I ran PBEsol calculations in VASP 6.6.1 for 11 crystals that contain aluminium, and the table below gives the elastic constant C12, minimum optical phonon frequency and product of resistivity and mean free path that came out of them. The column with the mean atomic mass needs no calculation, as it is fixed by the formula.

| crystal | C12 (GPa) | mean atomic mass (u) | min. optical phonon at Γ (cm⁻¹) | resistivity × mean free path (×10⁻¹⁶ Ω m²) |
|---|---|---|---|---|
| Al4CuW (I4/mmm) | 97.50 | 59.22 | 50 | 24.0 |
| TiAl2Ag (P4/mmm) | 51.56 | 52.43 | 98 | 14.0 |
| TiAl2Cu (P4/mmm) | 78.88 | 41.34 | 163 | 13.1 |
| AlCuPt2 (P3m1) | 154.78 | 120.17 | 54 | 11.8 |
| Al2CoPt (P4/mmm) | 181.60 | 76.99 | 127 | 11.0 |
| Ta2AlCu (P4/mmm) | 101.74 | 113.11 | 93 | 10.4 |
| Al2Cu (P-3m1) | 56.17 | 39.17 | 162 | 10.1 |
| TiAl2Ag (I-4m2) | 95.51 | 52.43 | 156 | 9.9 |
| Nb3AlCu2 (P4/mmm) | 109.27 | 72.13 | 96 | 9.9 |
| AlMo3 (Cu3Au type) | 237.53 | 78.71 | 153 | 7.5 |
| Al3Cu (I4/mmm) | 75.91 | 36.12 | 118 | 6.2 |

No crystal in the table has an elastic constant C12 above that of AlMo3, which is 237.53 GPa, or below that of TiAl2Ag (P4/mmm), which is 51.56 GPa. The mean atomic mass follows the elastic constant C12 fairly well, in the sense that crystals whose elastic constant C12 is higher mostly have a higher mean atomic mass too.

An example that does not follow the pattern is Al2CoPt, whose elastic constant C12 of 181.60 GPa exceeds the 101.74 GPa of Ta2AlCu, while the mean atomic mass of Al2CoPt (76.99 u) is lower than that of Ta2AlCu (113.11 u). If you separate out the 3 crystals that contain titanium, their mean elastic constant C12 is 75.32 GPa, against 126.81 GPa for the remaining ones.